The minimum direct gaps of 9 crystals of three elements follow. They were calculated with VASP 6.6.1, using B1WC. A relaxation with r2SCAN preceded these calculations. Mean atomic mass comes from the chemical formula alone, not from the calculations.

```
crystal,structure,mean atomic mass (u),minimum direct gap (eV)
Ca2AuP,Heusler,77.03,0.8
CaHF,P4/nmm,20.03,3.6
HfSnS4,I-4,70.91,2.7
Ba2AuP,Heusler,125.65,1.5
Sr2AuP,Heusler,100.80,1.4
YAgO2,R-3m,57.19,4.4
AsNO,Cc,34.98,4.7
YCuO2,R-3m,46.11,4.1
MgSiAs2,I-42d,50.56,1.9
```

There is a negative tendency. Where the mean atomic mass is higher, the minimum direct gap is mostly smaller. An exception: Ba2AuP has a higher mean atomic mass than Ca2AuP (125.65 u against 77.03 u). Its minimum direct gap is larger all the same (1.5 eV against 0.8 eV).